# Surface energy and mean nearest-neighbour distance calculated for films that contain carbon

Below are the calculated surface energy and mean nearest-neighbour distance of 13 films that contain carbon. All values come from MACE-MPA-0 calculations in MACE 0.3.16.

```
crystal          crystal structure    film  surface energy (J/m²)  mean nearest-neighbour distance (Å)
KCSN(010)                     Pbcm   9.9 Å                  0.200                               1.7240
Ti4Al2CN(10-10)              P-3m1   5.3 Å                  2.422                               2.1881
Ti2C(11-20)                   R-3m   6.2 Å                  2.804                               2.0260
VMnC(100)                    I-4m2   7.9 Å                  2.024                               1.9547
CrMoCN(11-20)                 P3m1   5.6 Å                  2.016                               1.9561
Si3GeC2(100)                 I-4m2   9.8 Å                  1.474                               1.9629
KCaCO3F(11-20)               P-6m2   5.2 Å                  0.454                               1.7994
Sr2CN2Cl2(100)                C2/m  14.3 Å                  0.749                               2.0805
Si5C3(11-20)                   R3m   7.9 Å                  1.252                               1.8452
BaMgC2O6(11-20)               R-3m  10.1 Å                  0.812                               1.5147
TiVC2(10-10)                  R-3m   5.2 Å                  3.487                               1.9525
CO2(0001)                   P3_121   7.7 Å                 −0.998                               1.3362
Ga2CO(11-20)                  P3m1  10.0 Å                  0.729                               1.9356
```

In this set, CO2(0001) has the smallest mean nearest-neighbour distance, 1.3362 Å, and Ti4Al2CN(10-10) the largest, 2.1881 Å. The mean nearest-neighbour distance and the surface energy tend to rise together: a larger mean nearest-neighbour distance usually comes with a higher surface energy. The tendency fails for Sr2CN2Cl2(100) and TiVC2(10-10). Although Sr2CN2Cl2(100) has the larger mean nearest-neighbour distance, 2.0805 Å against 1.9525 Å, its surface energy of 0.749 J/m² is lower than the 3.487 J/m² of TiVC2(10-10). A similar mean nearest-neighbour distance does not imply a similar surface energy: TiVC2(10-10) and Ga2CO(11-20) have 1.9525 Å and 1.9356 Å in the first, but 3.487 J/m² and 0.729 J/m² in the second.